The table below lists minimum optical phonon frequency, Poisson's ratio and Young's modulus for 14 crystals that contain gallium. These are calculated values, obtained with PET-OMat-S using UPET.

```
crystal       structure  min. optical phonon at Γ (cm⁻¹)  Poisson's ratio  Young's modulus (GPa)
Zn3Ga2Ag3          Pmm2                            42.25            0.369                   55.9
Ga3In4AsP6           Cm                            57.30            0.258                   90.7
Ga3In4Sb4As3         Cm                            38.50            0.264                   62.3
GaIn3Sb2AsP          Pm                            37.89            0.266                   64.9
YGa2Pt2          I4/mmm                            80.11            0.351                  103.6
Ga2InSbN2         I-4m2                            60.88            0.401                   48.6
Al2GaIn2P5           Cm                            62.81            0.260                  101.9
AlGa5Sb3P3           R3                            50.40            0.275                   75.4
Al2Ga4As3P3          Cm                            65.46            0.242                  107.0
Sc2Ga8Cu         P4/mmm                            64.88            0.313                   80.7
Lu2Ga8Cu         P4/mmm                            53.93            0.300                   85.7
Al4GaIr5         P4/mmm                            55.98            0.326                  233.4
ScGaB2N4          P-42m                           190.87            0.396                  135.5
GaIn4As2P3         Imm2                            46.26            0.269                   78.0
```

The minimum optical phonon frequency and the Young's modulus broadly move together here. A higher minimum optical phonon frequency usually means a higher Young's modulus, though not in every case. Ga2InSbN2 goes against this. Its minimum optical phonon frequency is higher than that of GaIn4As2P3 (60.88 cm⁻¹ against 46.26 cm⁻¹), yet its Young's modulus is lower (48.6 GPa against 78.0 GPa).

Sc2Ga8Cu and Al4GaIr5 are another exception: Sc2Ga8Cu has the higher minimum optical phonon frequency of the two (64.88 cm⁻¹ against 55.98 cm⁻¹), yet its Young's modulus is lower, at 80.7 GPa compared with 233.4 GPa for Al4GaIr5. Splitting the table helps here: the 4 crystals that contain aluminium average 129.4 GPa in Young's modulus, the others 80.6 GPa.